This table covers 9 crystals of space group R3m. Its columns hold the minimum direct gap and volume per atom, which we obtain from HSE06 calculations in VASP. The formula gives the mean atomic mass directly, independent of the calculations.

```
crystal	mean atomic mass (u)	minimum direct gap (eV)	volume per atom (Å³)
Li3NbTe3Se	72	2.7	34.99
ZnHg2PbS4	100	1.3	26.42
ZnHg2PbTe4	148	0.8	36.39
CuSiSbS	61	1.7	22.14
Zn3Be2Se4S	56	3.1	20.06
GaBAsP	47	2.0	16.87
AlBN2	16	5.4	8.13
InBN2	38	2.1	10.44
ZnHg2PbSe4	124	0.9	30.03
```

On the whole, the crystals with the higher mean atomic mass have the smaller minimum direct gap. Compare Li3NbTe3Se and GaBAsP. The mean atomic mass of Li3NbTe3Se is higher, 72 u against 47 u, but its minimum direct gap is larger: 2.7 eV against 2.0 eV. In the series ZnHg2PbS4 1.3 eV, ZnHg2PbSe4 0.9 eV, ZnHg2PbTe4 0.8 eV, one element moves down a group, and the minimum direct gap falls at each step. On average, the minimum direct gap is 1.0 eV for the 3 crystals that contain lead and 2.8 eV for the others.